The table below lists the outward shift of the neighbours and maximum shift of a host atom of 7 point defects in crystals that contain silicon, calculated with Tersoff in LAMMPS.

```
crystal	crystal structure	defect	mean outward shift of neighbours (Å)	max. shift of a host atom (Å)
SiC	R3m	Si-on-C antisite, +2% biaxial strain in the (111) plane, cell of 54 atoms	0.25	0.270
Si7Ge	I-42m	Si vacancy (site 1 of 3), cell of 31 atoms	0.18	0.182
SiGe13	R3m	Ge vacancy (site 4 of 13), cell of 41 atoms	0.13	0.179
SiGe	R3m	Ge vacancy (next to 1 Ge and 3 Si), cell of 31 atoms	0.13	0.138
Si5Ge3	Cm	Ge-on-Si antisite (site 1 of 5), cell of 32 atoms	0.03	0.035
SiGe7	P3m1	Si-on-Ge antisite (site 5 of 7), cell of 32 atoms	-0.03	0.034
SiGe5	P3m1	Si-on-Ge antisite (site 2 of 5), cell of 24 atoms	-0.03	0.036
```

Taken as a whole, the table shows a tendency for the outward shift of the neighbours to be larger in crystals whose maximum shift of a host atom is larger. For the Si-on-Ge antisite in SiGe5 (maximum shift of a host atom 0.036 Å, outward shift of the neighbours −0.03 Å) and the Ge-on-Si antisite in Si5Ge3 (maximum shift of a host atom 0.035 Å, outward shift of the neighbours 0.03 Å), the tendency fails: the larger maximum shift of a host atom belongs to the Si-on-Ge antisite in SiGe5, yet its outward shift of the neighbours is smaller.